Calculated values of the maximum gap near the Fermi level and distance to the site's neighbours are reported for 20 point defects in crystals that contain germanium. The unnamed code was used throughout, with PBEsol as the method.

| crystal | crystal structure | defect | max. gap near the Fermi level (eV) | mean distance to neighbours (Å) |
|---|---|---|---|---|
| ZnGeO3 | Pnma | P-doped, cell of 40 atoms | 0.251 | 2.2647 |
| Sc2GeTe2Se2 | Imm2 | Li-doped, cell of 35 atoms | 0.307 | 2.8303 |
| GeSe | – | 25% Tl, sheet | 0.340 | 2.8636 |
| Si2Ge | Cm | 6.25% Ga | 0.377 | 2.3871 |
| GeSb2Te4 | – | Sn-doped, sheet, cell of 28 atoms | 0.472 | 3.0763 |
| GeNi2O4 | spinel | Bi-doped, cell of 28 atoms | 0.489 | 2.2976 |
| ZnCu2GeS4 | I-42m | Si-doped, cell of 40 atoms | 0.527 | 2.1638 |
| BeCdGe2P4 | I-4 | Ag-doped, cell of 40 atoms | 0.787 | 2.4017 |
| ZnGeP2 | I-42d | Cd-doped, cell of 40 atoms | 1.092 | 2.4923 |
| Si2Ge3SnN8 | Pm | O-doped, cell of 28 atoms | 1.426 | 1.9197 |
| GeTe2O6 | P2_1/c | P-doped, cell of 36 atoms | 1.471 | 2.3873 |
| SiGe4SnN8 | I-4 | Al-doped, cell of 28 atoms | 1.674 | 1.8731 |
| GeN2 | Pa-3 | 12.5% F | 1.749 | 2.0854 |
| Ga4GeO8 | C2/m | S-doped, cell of 39 atoms | 2.115 | 2.2902 |
| Ge3N4 | P31c | Nb-doped, cell of 28 atoms | 2.183 | 1.9624 |
| Zr3GeO8 | Cmmm | Cl-doped, cell of 24 atoms | 2.287 | 2.4786 |
| Si3Ge3N8 | Pm | In-doped, cell of 28 atoms | 2.626 | 2.0264 |
| CaTiGeO5 | C2/c | Ta-doped, cell of 32 atoms | 3.026 | 1.9830 |
| SiGeO4 | Cmmm | Al-doped, −1.5% biaxial strain in the (001) plane, cell of 48 atoms | 3.308 | 1.8686 |
| Si3GeO8 | C2 | Ga-doped, cell of 48 atoms | 4.490 | 1.8149 |

The maximum gap near the Fermi level ranges from 0.251 eV for P-doped ZnGeO3 to 4.490 eV for Ga-doped Si3GeO8. In most cases, the distance to the site's neighbours is smaller where the maximum gap near the Fermi level is larger.

This tendency does not hold for Cd-doped ZnGeP2 and P-doped ZnGeO3. Although Cd-doped ZnGeP2 has the larger maximum gap near the Fermi level of the two (1.092 eV against 0.251 eV), its distance to the site's neighbours, 2.4923 Å, is larger than that of P-doped ZnGeO3, 2.2647 Å. An additional counterexample is provided by Cl-doped Zr3GeO8 relative to Si-doped ZnCu2GeS4. The larger maximum gap near the Fermi level is found for Cl-doped Zr3GeO8 (2.287 eV, as opposed to 0.527 eV), while the distance to the site's neighbours of Cl-doped Zr3GeO8, at 2.4786 Å, is larger than that of Si-doped ZnCu2GeS4 at 2.1638 Å. A mean maximum gap near the Fermi level of 2.317 eV is obtained for the 6 crystals that contain silicon, and one of 1.221 eV for the remaining crystals.